Calculations with r2SCAN+rVV10 in VASP 6.6.1 give the work function and density of states near the Fermi level for each of the 11 films that contain nickel in the table. The crystal structures were relaxed beforehand with PBEsol.

```json
[
  {"crystal": "NiTeSe(11-20)", "crystal structure": "P3m1", "film": "9.2 Å", "work function (eV)": 4.900, "DOS within 0.2 eV of the Fermi level (states/eV per atom)": 0.44},
  {"crystal": "Ni6Cu2AuSn3(10-10)", "crystal structure": "P-3m1", "film": "10.9 Å", "work function (eV)": 4.678, "DOS within 0.2 eV of the Fermi level (states/eV per atom)": 0.58},
  {"crystal": "FeNi(110)", "crystal structure": "P4/mmm", "film": "5.2 Å", "work function (eV)": 4.723, "DOS within 0.2 eV of the Fermi level (states/eV per atom)": 0.88},
  {"crystal": "SrNi2Ge2(101)", "crystal structure": "I4/mmm", "film": "3.8 Å", "work function (eV)": 4.686, "DOS within 0.2 eV of the Fermi level (states/eV per atom)": 0.35},
  {"crystal": "NiRuSi2(110)", "crystal structure": "–", "film": "8 Å, Ru at the surface", "work function (eV)": 4.807, "DOS within 0.2 eV of the Fermi level (states/eV per atom)": 0.52},
  {"crystal": "MgNi(110)", "crystal structure": "CsCl type", "film": "6.4 Å", "work function (eV)": 4.219, "DOS within 0.2 eV of the Fermi level (states/eV per atom)": 0.49},
  {"crystal": "Ni2Cu3(100)", "crystal structure": "C2/m", "film": "10.8 Å", "work function (eV)": 4.886, "DOS within 0.2 eV of the Fermi level (states/eV per atom)": 1.03},
  {"crystal": "LaZnNi(10-10)", "crystal structure": "P-62m", "film": "18.5 Å", "work function (eV)": 2.762, "DOS within 0.2 eV of the Fermi level (states/eV per atom)": 0.72},
  {"crystal": "NiAuSn(001)", "crystal structure": "–", "film": "12 Å, Sn at the surface", "work function (eV)": 4.578, "DOS within 0.2 eV of the Fermi level (states/eV per atom)": 0.65},
  {"crystal": "Ni3Bi4(001)", "crystal structure": "C2/m", "film": "5.4 Å", "work function (eV)": 4.030, "DOS within 0.2 eV of the Fermi level (states/eV per atom)": 0.51},
  {"crystal": "LaNi2Ge2(100)", "crystal structure": "I4/mmm", "film": "8.3 Å", "work function (eV)": 3.990, "DOS within 0.2 eV of the Fermi level (states/eV per atom)": 0.59}
]
```

No clear connection between the work function and the density of states near the Fermi level can be read from this table. FeNi(110) and NiRuSi2(110) almost share a work function (4.723 eV, 4.807 eV), while their density of states near the Fermi level values, 0.88 states/eV per atom and 0.52 states/eV per atom, lie clearly apart. Of the crystals in the table, Ni2Cu3(100) has the highest density of states near the Fermi level (1.03 states/eV per atom) and SrNi2Ge2(101) has the lowest density of states near the Fermi level (0.35 states/eV per atom).